# Calculated distance to the site's neighbours, change in volume per atom, gap between filled and empty levels and maximum atomic spin moment of carbon-doped crystals

For 6 carbon-doped crystals, the distance to the site's neighbours, change in volume per atom, gap between filled and empty levels and maximum atomic spin moment were calculated with PBEsol using GPAW 26.7.0, and the results are collected in the following table.

```json
[
  {"crystal": "Al3NO3", "crystal structure": "R-3m", "defect": "C-doped, cell of 28 atoms", "mean distance to neighbours (Å)": 1.9674, "change in volume (%)": 1.361, "gap between filled and empty levels (eV)": 0.00, "max. spin moment of an atom (μB)": 0.23},
  {"crystal": "VF2", "crystal structure": "P4_2/mnm", "defect": "C-doped, +0.5% biaxial strain in the (001) plane, cell of 24 atoms", "mean distance to neighbours (Å)": 1.8803, "change in volume (%)": -2.212, "gap between filled and empty levels (eV)": 0.00, "max. spin moment of an atom (μB)": 2.54},
  {"crystal": "Ge3N4", "crystal structure": "P6_3/m", "defect": "C-doped, cell of 28 atoms", "mean distance to neighbours (Å)": 1.9080, "change in volume (%)": 1.217, "gap between filled and empty levels (eV)": 0.31, "max. spin moment of an atom (μB)": 0.24},
  {"crystal": "Si3Ge3N8", "crystal structure": "Pm", "defect": "C-doped, cell of 28 atoms", "mean distance to neighbours (Å)": 1.8595, "change in volume (%)": 1.107, "gap between filled and empty levels (eV)": 0.56, "max. spin moment of an atom (μB)": 0.24},
  {"crystal": "Si3N4", "crystal structure": "I-43d", "defect": "C-doped, cell of 28 atoms", "mean distance to neighbours (Å)": 1.8252, "change in volume (%)": 1.179, "gap between filled and empty levels (eV)": 0.73, "max. spin moment of an atom (μB)": 0.22},
  {"crystal": "Y2PF3", "crystal structure": "Cmmm", "defect": "C-doped, cell of 24 atoms", "mean distance to neighbours (Å)": 2.5290, "change in volume (%)": -3.822, "gap between filled and empty levels (eV)": 0.80, "max. spin moment of an atom (μB)": 0.22}
]
```

Crystals with a larger gap between filled and empty levels tend to have a smaller maximum atomic spin moment, although the relation is not strict. A case that does not fit is that of C-doped Ge3N4 and C-doped Al3NO3. The gap between filled and empty levels is 0.31 eV for C-doped Ge3N4 and 0.00 eV for C-doped Al3NO3, and the maximum atomic spin moment is 0.24 μB and 0.23 μB, so the crystal with the larger gap between filled and empty levels here has the larger maximum atomic spin moment.